Below are 17 crystals of space group C2/c. For each, mean nearest-neighbour distance and band gap were computed with r2SCAN+D3(BJ) in VASP.

| crystal | mean nearest-neighbour distance (Å) | band gap (eV) |
|---|---|---|
| N | 1.107 | 7.8 |
| GeSe2 | 2.371 | 1.3 |
| HfTiS4 | 2.450 | 0.6 |
| AsS | 2.233 | 1.9 |
| H4C4NO | 1.119 | 2.6 |
| VTe4 | 2.690 | 0.0 |
| VS4 | 2.087 | 1.0 |
| RuO4 | 1.688 | 2.6 |
| CF4 | 1.333 | 10.5 |
| FeC5O5 | 1.208 | 3.8 |
| VO4 | 1.547 | 1.5 |
| FeO4 | 1.592 | 0.8 |
| HgH3CSO3 | 1.385 | 3.4 |
| SiF4 | 1.567 | 8.8 |
| Sb2Te3 | 2.930 | 0.0 |
| SiTe2 | 2.523 | 0.5 |
| RuS4 | 2.068 | 0.0 |

Split the table. The 3 crystals that contain tellurium average 0.2 eV in band gap, the remaining ones 3.3 eV. Band gap and mean nearest-neighbour distance run in opposite directions, as a rule. A larger band gap mostly comes with a smaller mean nearest-neighbour distance. SiF4 breaks the tendency. With 8.8 eV, its band gap is larger than the 2.6 eV of H4C4NO. Its mean nearest-neighbour distance of 1.567 Å is larger than the 1.119 Å of H4C4NO.